Calculated lattice parameter c and band gap of crystals with the wurtzite structure

Calculations with TPSS in VASP 6.6.1 gave the lattice parameter c and band gap listed here for 10 crystals with the wurtzite structure.

| crystal | c (Å) | band gap (eV) |
|---|---|---|
| BN | 4.2249 | 5.231 |
| AlN | 4.9993 | 4.146 |
| SiC | 5.0576 | 2.237 |
| GaN | 5.2171 | 1.744 |
| InN | 5.7662 | 0.000 |
| MoN | 6.3400 | 0.000 |
| AlAs | 6.6168 | 1.851 |
| GeSn | 7.0942 | 0.000 |
| InAs | 7.1329 | 0.000 |
| AlSb | 7.2035 | 1.125 |

The band gap decreases steadily in the series BN 5.231 eV, AlN 4.146 eV, GaN 1.744 eV, InN 0.000 eV. Where the band gap is larger, the lattice parameter c is mostly smaller. AlSb and InN go against this tendency. The band gap of AlSb is larger (1.125 eV against 0.000 eV), yet its lattice parameter c is larger: 7.2035 Å against 5.7662 Å.